## Computed volume per atom, bulk modulus and estimated Vickers hardness of selected crystals that contain gallium

The following values of the volume per atom, bulk modulus and estimated Vickers hardness refer to 9 crystals that contain gallium and were obtained from PET-OMat-S calculations performed with UPET 0.3.1.

<table>
<tr><th>crystal</th><th>structure</th><th>volume per atom (Å³)</th><th>bulk modulus (GPa)</th><th>estimated Vickers hardness (GPa)</th></tr>
<tr><td>Ga2InSb3</td><td>Imm2</td><td>32.1</td><td>41</td><td>4</td></tr>
<tr><td>AlGaIn2BSb5</td><td>C2</td><td>29.8</td><td>47</td><td>4</td></tr>
<tr><td>AlGa2In2As5</td><td>Cm</td><td>25.9</td><td>55</td><td>5</td></tr>
<tr><td>AlGa5In2As8</td><td>Cm</td><td>25.2</td><td>58</td><td>5</td></tr>
<tr><td>Al3GaSbAs3</td><td>Ima2</td><td>25.2</td><td>59</td><td>5</td></tr>
<tr><td>Al5GaSb2As4</td><td>Cm</td><td>25.6</td><td>59</td><td>5</td></tr>
<tr><td>Ga7As2P3N2</td><td>Imm2</td><td>18.7</td><td>84</td><td>8</td></tr>
<tr><td>Al2GaAsN2</td><td>Imm2</td><td>14.1</td><td>123</td><td>11</td></tr>
<tr><td>AlGa5N6</td><td>Cm</td><td>11.6</td><td>172</td><td>17</td></tr>
</table>

With 172 GPa, AlGa5N6 shows the highest bulk modulus of the set, while Ga2InSb3, with 41 GPa, shows the lowest. Taken as a whole, the data suggest that a larger volume per atom is usually accompanied by a lower bulk modulus.

One departure from this pattern concerns Al5GaSb2As4 and AlGa5In2As8. The volume per atom of Al5GaSb2As4 is larger (25.6 Å³ against 25.2 Å³), while its bulk modulus is higher (59 GPa against 58 GPa). For the subset of 3 crystals that contain nitrogen, the average bulk modulus amounts to 126 GPa, whereas the other crystals give an average of 53 GPa.

These results do not indicate whether every crystal listed can be prepared. Some of them have not been made and exist only in calculations.